Listed below are 9 sheets that contain tin together with their energy above the bulk, ionisation energy and minimum direct gap, as calculated in VASP 6.6.1 at the rVV10 level.

```
crystal,form,energy above the bulk (J/m²),ionisation energy (eV),minimum direct gap (eV)
SnS2,4 layers,0.380,6.72,1.49
GeSnF4,2 layers,0.512,6.43,4.03
SnO,single layer,0.392,5.55,2.85
SnS,2 layers,0.584,4.71,1.46
GeSnSb4Se8,2 layers,0.406,5.32,0.26
PtSnSe4,4 layers,0.482,5.34,0.69
GeSnI2Br2,3 layers,0.267,6.03,1.74
SnSb2Te4,2 layers,0.456,4.91,0.35
SnSe,single layer,0.527,4.53,0.99
```

As a general trend, a crystal with a higher ionisation energy tends to have a lower energy above the bulk. Compare GeSnF4 with GeSnSb4Se8. The ionisation energy is 6.43 eV for GeSnF4 and 5.32 eV for GeSnSb4Se8, so GeSnF4 has the higher ionisation energy, but its energy above the bulk is higher: 0.512 J/m² against 0.406 J/m². Of the crystals listed, SnS has the highest energy above the bulk (0.584 J/m²) and GeSnI2Br2 the lowest (0.267 J/m²).